### The effective electron mass and band gap of crystals that contain sulfur from calculation

Calculations with CP2K at the PBE+D3(BJ) level supply the effective electron mass and band gap of the 10 crystals that contain sulfur assembled in the table. The structures had been optimised beforehand with PBE, a different method from that of the present calculations. The mean atomic mass requires no calculation, since it is fixed by the formula of each crystal.

| crystal | structure | mean atomic mass (u) | electron mass (mₑ) | band gap (eV) |
|---|---|---|---|---|
| Ga2In2SeS3 | Pm | 68 | 0.48 | 1.60 |
| Mg6SeS5 | P3m1 | 32 | 0.25 | 2.66 |
| AlCuS2 | I-42d | 39 | 0.20 | 1.50 |
| ZnS | P6_3mc | 49 | 0.17 | 2.01 |
| Zn6SeS5 | P3m1 | 53 | 0.15 | 1.46 |
| Mg2Zn3CdSe5S | P3m1 | 65 | 0.13 | 1.04 |
| CdS | P6_3mc | 72 | 0.12 | 1.07 |
| Mg2ZnCd3Se5S | P3m1 | 73 | 0.12 | 0.86 |
| Cd6SeS5 | P3m1 | 76 | 0.10 | 0.70 |
| Zn5Te2Se2S | R3m | 77 | 0.08 | 0.36 |

In most of these crystals a larger band gap is matched by a larger effective electron mass, although this holds as a tendency rather than a rule. A counterexample is provided by Mg6SeS5, whose band gap is larger than that of Ga2In2SeS3 (2.66 eV against 1.60 eV) while its effective electron mass is smaller (0.25 mₑ against 0.48 mₑ). Some of the crystals considered here exist only on paper, and calculations of this kind do not reveal whether all of them can be made.